Calculated band gap and elastic constant C12 for crystals of space group P6_3mc

This table holds calculated values of band gap and elastic constant C12 for 16 crystals of space group P6_3mc. The calculations used PBEsol and were run in VASP.

| crystal | band gap (eV) | C12 (GPa) |
|---|---|---|
| Ga4SbN3 | 0.00 | 82 |
| NbNiGe | 0.00 | 137 |
| Hg2SeS | 0.00 | 48 |
| HgCdTe2 | 0.00 | 35 |
| BeAuSb | 0.00 | 74 |
| TaNiGe | 0.00 | 143 |
| NbGaC2 | 0.20 | 125 |
| MgHgSe2 | 0.22 | 43 |
| RbSnAs | 0.33 | 18 |
| AlIn2N3 | 0.44 | 107 |
| TaAlC2 | 0.66 | 171 |
| Si2SnC3 | 0.95 | 100 |
| LiMgSb | 0.96 | 35 |
| TiSi2C3 | 1.09 | 116 |
| CuTeCN | 1.39 | 29 |
| ZnS | 2.12 | 60 |

The elastic constant C12 and the band gap show no clear relation in this table. The mean band gap is 0.07 eV for the 3 crystals that contain mercury and 0.63 eV for the remaining ones. Calculations with PBEsol usually underestimate band gaps relative to measurement.